Let's start with the table. It has 15 crystals that contain oxygen, and the effective hole mass and minimum direct gap for each come from calculations with PBE in CP2K. The structures weren't relaxed again. They had been relaxed with PBEsol before.

| crystal | structure | hole mass (mₑ) | minimum direct gap (eV) |
|---|---|---|---|
| Sn2Pb4Bi2O13 | Imm2 | 1.64 | 1.4 |
| Si2GeSnO8 | Imm2 | 1.40 | 2.4 |
| TaNb2VO10 | Pm | 2.23 | 1.8 |
| Ba2Zr7O16 | R-3 | 2.56 | 4.1 |
| LaY5Ta2O14 | C2/m | 1.96 | 3.6 |
| Ce2HfO6 | P-3m1 | 1.77 | 1.9 |
| Zr2HfSn3O9 | Cmmm | 0.40 | 1.9 |
| ScGaIn2O6 | R3 | 2.01 | 2.6 |
| MnCdO3 | I4/mcm | 2.32 | 0.4 |
| SrCa3O4 | R-3m | 0.83 | 3.8 |
| TaAlPb2O6 | Pmm2 | 0.47 | 1.6 |
| WTeO6 | P2_1 | 1.48 | 1.5 |
| Mg3CdO4 | Pm | 1.19 | 1.7 |
| Zr2Pb3O7 | I4/mmm | 0.51 | 2.0 |
| WSn2O5 | C2/m | 1.75 | 2.6 |

If you try to match effective hole mass against minimum direct gap, nothing systematic comes out here. For effective hole mass, the two ends are Ba2Zr7O16 at 2.56 mₑ and Zr2HfSn3O9 at 0.40 mₑ. Take the 3 crystals that contain lead. Their mean effective hole mass is 0.87 mₑ. For the remaining crystals it's 1.66 mₑ.